# Computed data for crystals of two elements: band gaps

The table lists the calculated band gaps of 12 crystals of two elements, obtained with revPBE in the unnamed plane-wave code. The column of mean atomic mass comes from the formula, not from the calculations. With revPBE, band gaps usually come out smaller than in measurements.

```
crystal     structure  mean atomic mass (u)  band gap (eV)
MgO         rock salt                  20.2           4.33
AlN       zinc blende                  20.5           3.33
NiF2           rutile                  32.2           0.88
ZnF2           rutile                  34.5           3.62
CdF2         fluorite                  50.1           2.94
CeO2         fluorite                  57.4           1.86
LuH2         fluorite                  59.0           0.00
LiI         rock salt                  66.9           4.20
MnSe        rock salt                  67.0           0.00
HfB         rock salt                  94.7           0.00
CoSb3    skutterudite                 106.1           0.12
InSb      zinc blende                 118.3           0.00
```

A larger band gap mostly goes with a lower mean atomic mass. One exception is LiI, whose band gap (4.20 eV) is larger than that of NiF2 (0.88 eV) while its mean atomic mass (66.9 u) is higher than that of NiF2 (32.2 u).